# Comparing crystals of space group Pmm2 by density and mean nearest-neighbour distance

Below you will find 19 crystals of space group Pmm2. Their density and mean nearest-neighbour distance were calculated with PBEsol, and GPAW 26.7.0 was the program used. The column with the mean atomic mass is worked out from the formula and is not an output of the calculations.

| crystal | density (g/cm³) | mean nearest-neighbour distance (Å) | mean atomic mass (u) |
|---|---|---|---|
| Cu2AgSn | 9.5 | 2.7227 | 88 |
| TaNb3Bi2As2 | 10.8 | 2.6891 | 128 |
| TiVGe2 | 6.8 | 2.6322 | 61 |
| NiCuAgSn | 9.8 | 2.6250 | 87 |
| CdHgTeS | 6.7 | 2.6218 | 118 |
| AlGaIn2Bi2As2 | 6.2 | 2.6114 | 112 |
| NbW3Si3Ge | 11.1 | 2.6081 | 100 |
| La2InRu6Si3 | 8.6 | 2.5701 | 90 |
| TaWAs2 | 12.9 | 2.5681 | 129 |
| AlCu6Pb | 9.4 | 2.5503 | 77 |
| Ta2Nb2AsP3 | 9.3 | 2.5251 | 89 |
| ZnHgTeS | 6.7 | 2.4882 | 106 |
| Sr2VInS6 | 3.7 | 2.4430 | 53 |
| Al3Ga3As2P4 | 3.7 | 2.3908 | 47 |
| MnFe6Co | 9.3 | 2.3881 | 56 |
| Cu3SbS4 | 4.7 | 2.2837 | 55 |
| InFePN | 5.9 | 2.0102 | 54 |
| TaNbO5 | 6.1 | 1.8737 | 51 |
| HfSiC2 | 7.8 | 1.8299 | 58 |

One trend stands out: when the mean nearest-neighbour distance is larger, the mean atomic mass is in most cases higher too. Looking closely, Cu2AgSn and TaWAs2 do not fit the pattern. The mean nearest-neighbour distance is 2.7227 Å for Cu2AgSn and 2.5681 Å for TaWAs2, while the mean atomic mass is 88 u for Cu2AgSn and 129 u for TaWAs2, so the mean atomic mass of Cu2AgSn is lower. Even with almost the same mean nearest-neighbour distance, 2.6322 Å for TiVGe2 and 2.6081 Å for NbW3Si3Ge, these two crystals differ clearly in mean atomic mass, at 61 u and 100 u.